This table gathers density of states near the Fermi level and volume per atom for 8 crystals of space group C2/m. All of them came from PBEsol calculations run in Quantum ESPRESSO.

<table>
<tr><th>crystal</th><th>DOS within 0.2 eV of the Fermi level (states/eV per atom)</th><th>volume per atom (Å³)</th></tr>
<tr><td>V2SeS</td><td>0.987</td><td>14.0</td></tr>
<tr><td>Al4NiCu</td><td>0.411</td><td>13.6</td></tr>
<tr><td>W2Mo3</td><td>0.543</td><td>15.4</td></tr>
<tr><td>ZrHfCo4Si4</td><td>0.508</td><td>13.0</td></tr>
<tr><td>In3Au</td><td>0.410</td><td>23.5</td></tr>
<tr><td>HfTi2</td><td>1.606</td><td>18.4</td></tr>
<tr><td>Ni3Sn2Sb2</td><td>0.425</td><td>17.8</td></tr>
<tr><td>Fe2Co5</td><td>0.949</td><td>10.7</td></tr>
</table>

Among these crystals, In3Au had the largest volume per atom, at 23.5 Å³, and Fe2Co5 the smallest, at 10.7 Å³. Knowing the density of states near the Fermi level of a crystal here said little about its volume per atom. Al4NiCu and In3Au had nearly the same density of states near the Fermi level, 0.411 states/eV per atom and 0.410 states/eV per atom, but clearly different volumes per atom: 13.6 Å³ and 23.5 Å³.